Computed transverse speed of sound, lattice parameter a and Fermi velocity: crystals with the Heusler structure

r2SCAN calculations in the unnamed code give the transverse speed of sound, lattice parameter a and Fermi velocity shown below for 14 crystals with the Heusler structure.

```json
[
  {"crystal": "Ac2ZnGe", "transverse speed of sound (km/s)": 1.64, "a (Å)": 7.80, "mean Fermi velocity (×10⁵ m/s)": 4.1},
  {"crystal": "RuWGe2", "transverse speed of sound (km/s)": 1.65, "a (Å)": 6.13, "mean Fermi velocity (×10⁵ m/s)": 3.6},
  {"crystal": "TiCo2Hg", "transverse speed of sound (km/s)": 2.32, "a (Å)": 6.00, "mean Fermi velocity (×10⁵ m/s)": 2.9},
  {"crystal": "YInCu2", "transverse speed of sound (km/s)": 2.33, "a (Å)": 6.60, "mean Fermi velocity (×10⁵ m/s)": 7.2},
  {"crystal": "LiPd2Si", "transverse speed of sound (km/s)": 2.42, "a (Å)": 5.90, "mean Fermi velocity (×10⁵ m/s)": 8.2},
  {"crystal": "Ti2NbPt", "transverse speed of sound (km/s)": 2.55, "a (Å)": 6.33, "mean Fermi velocity (×10⁵ m/s)": 2.8},
  {"crystal": "Ti2VPt", "transverse speed of sound (km/s)": 2.77, "a (Å)": 6.24, "mean Fermi velocity (×10⁵ m/s)": 2.8},
  {"crystal": "Al2CoPt", "transverse speed of sound (km/s)": 3.08, "a (Å)": 5.94, "mean Fermi velocity (×10⁵ m/s)": 9.9},
  {"crystal": "GaFeCo2", "transverse speed of sound (km/s)": 3.47, "a (Å)": 5.67, "mean Fermi velocity (×10⁵ m/s)": 4.9},
  {"crystal": "AlGaRu2", "transverse speed of sound (km/s)": 3.49, "a (Å)": 5.98, "mean Fermi velocity (×10⁵ m/s)": 5.2},
  {"crystal": "Al2RhOs", "transverse speed of sound (km/s)": 3.56, "a (Å)": 5.97, "mean Fermi velocity (×10⁵ m/s)": 9.3},
  {"crystal": "AlGaCo2", "transverse speed of sound (km/s)": 3.72, "a (Å)": 5.66, "mean Fermi velocity (×10⁵ m/s)": 2.9},
  {"crystal": "Al2CoNi", "transverse speed of sound (km/s)": 4.32, "a (Å)": 5.72, "mean Fermi velocity (×10⁵ m/s)": 8.8},
  {"crystal": "LiAl2Co", "transverse speed of sound (km/s)": 4.39, "a (Å)": 5.81, "mean Fermi velocity (×10⁵ m/s)": 5.4}
]
```

A higher transverse speed of sound mostly goes with a smaller lattice parameter a. Compared with TiCo2Hg, Ti2NbPt has a higher transverse speed of sound (2.55 km/s, 2.32 km/s) and still a larger lattice parameter a (6.33 Å, 6.00 Å).

Although Ac2ZnGe and RuWGe2 nearly match in transverse speed of sound (1.64 km/s against 1.65 km/s), their lattice parameters a are clearly apart, 7.80 Å against 6.13 Å. With 4.39 km/s, LiAl2Co tops the table in transverse speed of sound. At the bottom is Ac2ZnGe, with 1.64 km/s. Crystals that contain aluminium (6 in all) average 3.76 km/s in transverse speed of sound, against 2.39 km/s for the remaining ones.